The table lists the band gap and ionisation energy of 7 films that contain zirconium, calculated with PBE0@PBE in GPAW. The calculations start from structures that had already been relaxed with PBE.

| crystal | crystal structure | film | band gap (eV) | ionisation energy (eV) |
|---|---|---|---|---|
| ZrGeO4(001) | I4_1/a | 5.3 Å | 6.066 | 9.08 |
| ZrCdSeC(11-20) | P3m1 | 4.0 Å | 2.864 | 4.96 |
| ZrSiO4(110) | I4_1/amd | 9.4 Å | 7.036 | 9.48 |
| Na4ZrCO6(100) | C2 | 14.0 Å | 5.108 | 6.09 |
| ZrHfO4(010) | P2_1/c | 9.8 Å | 6.731 | 9.25 |
| ZrO2(100) | P4_2/nmc | 7.2 Å | 6.161 | 7.61 |
| ZrSnO4(001) | I4_1/amd | 3.4 Å | 2.326 | 7.38 |

Among the crystals listed, ZrSiO4(110) has the highest ionisation energy, at 9.48 eV, and ZrCdSeC(11-20) the lowest ionisation energy, at 4.96 eV. Where the ionisation energy is higher, the band gap is usually larger too. ZrGeO4(001) has a higher ionisation energy than ZrO2(100) (9.08 eV against 7.61 eV), yet its band gap is smaller, at 6.066 eV against 6.161 eV.